We calculate the net spin moments per atom of 14 crystals that contain nickel with optB88-vdW, using SIESTA, and collect the results in the table below. A separate PBEsol relaxation fixed the crystal structures before this step. The formula alone fixes the mean atomic mass, so this column does not come from the calculations.

| crystal | structure | mean atomic mass (u) | net moment per atom (μB) |
|---|---|---|---|
| Mn2Ni4AuSi | R-3m | 71 | 0.984 |
| Co2NiPtSi2Ge2 | Pmm2 | 72 | 0.054 |
| Fe6NiPt | P4/mmm | 74 | 2.103 |
| CoNi2 | fluorite | 59 | 1.032 |
| Fe3NiN | Pm-3m | 48 | 1.552 |
| Co2NiB | Pnma | 47 | 0.577 |
| Na4AlGaNi2F14 | C2/m | 26 | 0.182 |
| FeNi | WC type | 57 | 1.503 |
| FeNi2 | P2/m | 58 | 1.285 |
| AlNi3 | Cu3Au type | 51 | 0.171 |
| Fe5Ni4Pt3 | Pm | 92 | 1.424 |
| Fe8Co4Ni3Pd | Pmm2 | 60 | 1.760 |
| Co2NiPtSi2Ge2 | P4mm | 72 | 0.020 |
| FeCoNi | P3m1 | 58 | 1.563 |

The net spin moment per atom ranges from 0.020 μB for Co2NiPtSi2Ge2 (P4mm) up to 2.103 μB for Fe6NiPt. This set of crystals shows no clear link between net spin moment per atom and mean atomic mass. Split the table into the 7 crystals that contain iron and the rest. The mean net spin moment per atom is 1.599 μB in the first group and 0.431 μB in the second.